# Calculated density of states near the Fermi level, volume per atom, density and Drude plasma energy for elemental crystals

This entry lists 11 elemental crystals together with their density of states near the Fermi level, volume per atom, density and Drude plasma energy, which I obtained from optB86b-vdW calculations in VASP.

| crystal | structure | DOS within 0.2 eV of the Fermi level (states/eV per atom) | volume per atom (Å³) | density (g/cm³) | Drude plasma energy (eV) |
|---|---|---|---|---|---|
| Ag | fcc | 0.266 | 17.1 | 10.480 | 9.2 |
| Cu | fcc | 0.297 | 11.7 | 9.048 | 9.1 |
| Sn | I4_1/amd | 0.485 | 27.7 | 7.114 | 8.9 |
| Li | fcc | 0.498 | 20.6 | 0.560 | 6.6 |
| Pb | bcc | 0.589 | 30.8 | 11.186 | 9.6 |
| Os | hcp | 0.612 | 14.2 | 22.296 | 8.5 |
| Mo | bcc | 0.631 | 15.6 | 10.239 | 8.7 |
| Hf | hcp | 0.792 | 21.9 | 13.537 | 4.2 |
| Ba | bcc | 1.239 | 58.4 | 3.907 | 3.1 |
| Ti | fcc | 1.679 | 16.9 | 4.708 | 6.0 |
| Hf | bcc | 1.804 | 21.6 | 13.750 | 6.6 |

In this set the Drude plasma energy is lowest for Ba (3.1 eV) and highest for Pb (9.6 eV). Crystals with a higher Drude plasma energy mostly have a lower density of states near the Fermi level, though not without exceptions. Compare Mo with Li: the first has the higher Drude plasma energy (8.7 eV against 6.6 eV) and still the higher density of states near the Fermi level (0.631 states/eV per atom against 0.498 states/eV per atom).